## Computed lattice parameter c and mean nearest-neighbour distance of crystals of space group C2/m that contain boron

The following 6 crystals of space group C2/m that contain boron were calculated with PBE in Quantum ESPRESSO. The table gives their lattice parameter c and mean nearest-neighbour distance.

```
crystal,c (Å),mean nearest-neighbour distance (Å)
Mg2MnB6,6.218,1.9579
MnCrB8,7.169,1.7908
CrCoB8,7.106,1.7866
CrFeB8,7.092,1.7808
Sr2MgB2O6,6.201,1.6723
B3AsN2,8.756,1.5763
```

Of the crystals in the table, B3AsN2 has the largest lattice parameter c, at 8.756 Å, and Sr2MgB2O6 has the smallest lattice parameter c, at 6.201 Å. The data give no clear connection between lattice parameter c and mean nearest-neighbour distance.